## Crystals of three elements: Grüneisen parameter and Debye temperature

The table below lists the Grüneisen parameter and Debye temperature of 11 crystals of three elements. All values were calculated with PBEsol in VASP 6.6.1.

```
crystal            Grüneisen parameter at 300 K  elastic Debye temperature (K)
Cd4Te3S (P-43m)                            0.54                            170
Mg2ZnTe3 (I-4m2)                           0.53                            192
ZnCd3Se4 (Cm)                              0.43                            195
ZnBeTe2 (P-4m2)                            0.88                            267
LaY3As4 (Pm-3m)                            1.49                            331
MgZn3O4 (P-43m)                            0.59                            419
CaCo2Ge2 (I4/mmm)                          1.46                            426
CoSbS (P2_13)                              1.47                            464
VRuN (P4/nmm)                              2.11                            687
TiCrC2 (R-3m)                              2.14                            962
B4AsN3 (P-43m)                             1.14                           1227
```

The Debye temperature and the Grüneisen parameter tend to go together in this table: a higher Debye temperature usually comes with a larger Grüneisen parameter. The trend does not hold for B4AsN3 and LaY3As4. The Debye temperature is 1227 K for B4AsN3 and 331 K for LaY3As4, while the Grüneisen parameter is 1.14 and 1.49 respectively, so the Grüneisen parameter of B4AsN3 is smaller.

The mean Debye temperature is 210 K for the 3 crystals that contain tellurium and 589 K for all others. Although the Debye temperature of MgZn3O4 (419 K) is close to that of CaCo2Ge2 (426 K), their Grüneisen parameters differ clearly, at 0.59 and 1.46.